Below are 10 point defects in crystals that contain germanium with their outward shift of the neighbours and defect formation energy. All values were calculated with PET-OMAD-S using UPET 0.3.1.

```
crystal    crystal structure                                                                              defect  mean outward shift of neighbours (Å)  defect formation energy (eV)
Ge3SnTe4                  Cm                                                        Sn vacancy, cell of 31 atoms                                 -0.04                           0.7
Si2GeN4                 Imma                                          Si vacancy (4-fold site), cell of 27 atoms                                  0.30                          10.0
Si2GeSnC2               P3m1                                   Si-on-Sn antisite (site 2 of 2), cell of 36 atoms                                 -0.22                          -1.6
SiGe                      Cm                                          Ge vacancy (site 1 of 6), cell of 35 atoms                                 -0.58                           2.6
SiGe5                   Imm2  Ge vacancy (next to 4 Ge), +1% biaxial strain in the (001) plane, cell of 29 atoms                                 -0.40                           2.5
Si9Ge                    R3m                                   Ge-on-Si antisite (site 2 of 9), cell of 30 atoms                                  0.04                           0.0
Si5GeSn2                 R3m                                                 Sn-on-Ge antisite, cell of 32 atoms                                  0.11                           0.3
Pd4SiGe                  P-6                                          Ge vacancy (9-fold site), cell of 35 atoms                                 -0.09                           2.0
Si3Ge7                   R3m                                          Ge vacancy (site 4 of 7), cell of 29 atoms                                 -0.42                           2.3
Ti4Si3Ge                Cmmm                                          Ti vacancy (site 2 of 5), cell of 31 atoms                                 -0.06                           1.4
```

Of all the entries, the Si vacancy in Si2GeN4 has the highest defect formation energy, at 10.0 eV. The lowest defect formation energy, -1.6 eV, is found for the Si-on-Sn antisite in Si2GeSnC2. The data show no evident relation between the outward shift of the neighbours and the defect formation energy. The mean defect formation energy is -0.2 eV over the 3 crystals that contain tin and 3.0 eV over the remainder. Energies are given for neutral defects, taking the pure elements as the source and sink of atoms.